### Crystals of space group P-4m2: density and band gap

For 10 crystals of space group P-4m2, the density and band gap were calculated with PBE in the unnamed code, and the results are collected in the table.

| crystal | density (g/cm³) | band gap (eV) |
|---|---|---|
| Bi2Te2O | 7.72 | 0.0 |
| VHg2N2 | 9.09 | 0.0 |
| B | 1.90 | 0.0 |
| Ge7Sn | 5.12 | 0.0 |
| ScSi5 | 2.26 | 0.0 |
| Cd3Te2 | 4.79 | 0.2 |
| Sb2Te3O2 | 3.11 | 0.3 |
| AlInAs2 | 4.60 | 0.5 |
| ZnBe3Te4 | 5.15 | 2.0 |
| Be3CdS4 | 3.27 | 2.9 |

The density does not follow the band gap in any clear way for these crystals.